### Worked example: the degree of spin polarisation near the Fermi level, density of states near the Fermi level and maximum atomic spin moment of crystals of space group Pmmm

The following table gives calculated values for the degree of spin polarisation near the Fermi level, density of states near the Fermi level and maximum atomic spin moment of 12 crystals of space group Pmmm. The calculations were carried out in FLEUR MaX-R8.1 with PBEsol. It should be mentioned that the crystal structures were taken from an earlier relaxation with LDA. The mean atomic mass given in the table is not a result of the calculations. It follows directly from the chemical formula.

| crystal | mean atomic mass (u) | degree of spin polarisation (%) | DOS within 0.2 eV of the Fermi level (states/eV per atom) | max. spin moment of an atom (μB) |
|---|---|---|---|---|
| CoNi4PdPt2 | 98.79 | 55.02 | 1.345 | 1.8 |
| CoNi4Pt2Ru | 98.12 | 29.05 | 1.466 | 1.7 |
| Fe2Ni2Pd3Ir | 92.57 | 26.89 | 0.924 | 3.0 |
| FeCoNi4Pt2 | 92.46 | 64.98 | 1.211 | 2.9 |
| FeNi2Pt | 92.08 | 51.44 | 1.047 | 2.8 |
| Fe2Ni2Pd3Rh | 81.41 | 37.66 | 0.753 | 3.1 |
| Fe2CoNi2Pd3 | 75.91 | 53.50 | 0.595 | 3.0 |
| MnFe2Ni2Pd3 | 75.41 | 3.93 | 0.940 | 2.8 |
| Co4Ni3Cu | 59.42 | 72.44 | 1.136 | 1.7 |
| Fe2CoNi | 57.33 | 28.54 | 1.453 | 2.0 |
| Mn2FeAuO4 | 53.34 | 45.37 | 0.768 | 4.1 |
| TiMn2AuO4 | 52.34 | 64.19 | 0.213 | 4.2 |

Of the crystals in the table, 3 contain manganese. Their mean maximum atomic spin moment is 3.7 μB, whereas the remaining crystals have a mean of 2.4 μB. The table suggests an inverse connection between density of states near the Fermi level and maximum atomic spin moment. Crystals with a higher density of states near the Fermi level usually show a smaller maximum atomic spin moment. The tendency does not hold for every pair. Compare Fe2CoNi and Co4Ni3Cu: Fe2CoNi has the higher density of states near the Fermi level (1.453 states/eV per atom against 1.136 states/eV per atom), while its maximum atomic spin moment is larger (2.0 μB against 1.7 μB). Mn2FeAuO4 and Fe2CoNi2Pd3 likewise do not follow the pattern. Of the two, Mn2FeAuO4 has the higher density of states near the Fermi level (0.768 states/eV per atom, compared with 0.595 states/eV per atom for Fe2CoNi2Pd3). Its maximum atomic spin moment, however, is larger, with 4.1 μB for Mn2FeAuO4 and 3.0 μB for Fe2CoNi2Pd3.

It should be kept in mind that such calculations cannot show whether every one of these crystals can be made, and some of them exist only on paper.